Calculated band gap, volume per atom and density of crystals of space group P-1 that contain boron

For 9 crystals of space group P-1 that contain boron, the band gap, volume per atom and density were calculated with PBEsol, using VASP, and the results are collected in the table.

```
crystal      band gap (eV)  volume per atom (Å³)  density (g/cm³)
VCrB2                  0.0                  8.48             6.09
LaB2BrO4               3.7                 13.82             4.57
LaBN2                  2.1                 12.40             5.95
CrWMo2B16              0.0                  8.16             6.11
Ba3Ge2B6O16            4.3                 11.89             4.54
LaB2ClO4               4.6                 13.27             4.07
Ba3Sn2B6O16            2.9                 12.36             4.83
LiBeBO3                6.1                  8.46             2.44
Cd2B2O5                2.5                 11.73             5.13
```

Crystals with a larger band gap tend to have a lower density.